**Summary of mean nearest-neighbour distance and surface energy for films with (101) faces**

For 6 films with (101) faces, the mean nearest-neighbour distance and surface energy were calculated with PET-OMAD-S, using UPET. The results are given in the table below.

| crystal | crystal structure | film | mean nearest-neighbour distance (Å) | surface energy (J/m²) |
|---|---|---|---|---|
| Re2B(101) | I4/mcm | 5.2 Å | 2.2403 | 3.361 |
| CuIr2(101) | I4/mcm | 5.3 Å | 2.4451 | 1.802 |
| WGe2(101) | I4/mmm | 15.3 Å | 2.6475 | 1.721 |
| Mg2Zn(101) | I4/mmm | 15.5 Å | 2.7885 | 0.895 |
| TlSe(101) | I4/mcm | 5.2 Å | 2.7931 | 0.251 |
| Sn(101) | I4_1/amd | 14.2 Å | 2.9296 | 0.452 |

In most cases, a higher surface energy goes together with a smaller mean nearest-neighbour distance. One exception: Sn(101) has a higher surface energy than TlSe(101) (0.452 J/m² against 0.251 J/m²), while the mean nearest-neighbour distance of Sn(101) is larger (2.9296 Å against 2.7931 Å). Of the crystals in the table, Sn(101) has the largest mean nearest-neighbour distance, at 2.9296 Å, and Re2B(101) has the smallest, at 2.2403 Å.